For 10 point defects in crystals that contain niobium, I ran HSE06 calculations in the unnamed plane-wave code and collected the substitution energy, density of states near the Fermi level and distance to the site's neighbours in the table below.

| crystal | crystal structure | defect | substitution energy (eV) | DOS within 0.4 eV of the Fermi level (states/eV per atom) | mean distance to neighbours (Å) |
|---|---|---|---|---|---|
| NbS | NiAs type | Te-doped, cell of 36 atoms | 2.4 | 0.500 | 2.774 |
| NbB2 | P6/mmm | W-doped, cell of 54 atoms | 2.2 | 0.296 | 2.422 |
| Nb3Pt | Pm-3n | Ni-doped, cell of 32 atoms | 1.8 | 0.839 | 2.832 |
| Nb2Si3C5 | P3m1 | B-doped, cell of 40 atoms | 0.9 | 0.253 | 2.076 |
| Nb3S4 | P6_3/m | Mo-doped, cell of 28 atoms | 0.9 | 0.250 | 2.561 |
| TaNb2SiC4 | P3m1 | B-doped, cell of 32 atoms | 0.6 | 0.302 | 2.126 |
| NbN | WC type | Sc-doped, cell of 36 atoms | 0.5 | 0.213 | 2.254 |
| Nb4Al3 | P6/mmm | Zn-doped, cell of 28 atoms | 0.3 | 0.588 | 2.802 |
| Nb3In | Pm-3n | Ge-doped, cell of 32 atoms | -1.4 | 0.999 | 2.849 |
| Nb4N5 | I4/m | O-doped, cell of 36 atoms | -1.8 | 0.161 | 2.268 |

The density of states near the Fermi level ranges from 0.161 states/eV per atom for O-doped Nb4N5 up to 0.999 states/eV per atom for Ge-doped Nb3In. There is a tendency for the density of states near the Fermi level to be higher where the distance to the site's neighbours is larger. Mo-doped Nb3S4 has a larger distance to the site's neighbours than B-doped TaNb2SiC4 (2.561 Å vs. 2.126 Å), yet the density of states near the Fermi level of Mo-doped Nb3S4 is lower: 0.250 states/eV per atom vs. 0.302 states/eV per atom. A further exception is O-doped Nb4N5 compared with B-doped Nb2Si3C5. Its distance to the site's neighbours is larger (2.268 Å vs. 2.076 Å), while its density of states near the Fermi level is lower (0.161 states/eV per atom vs. 0.253 states/eV per atom).

Defects are taken as neutral, and atoms removed or added are exchanged with the pure elements.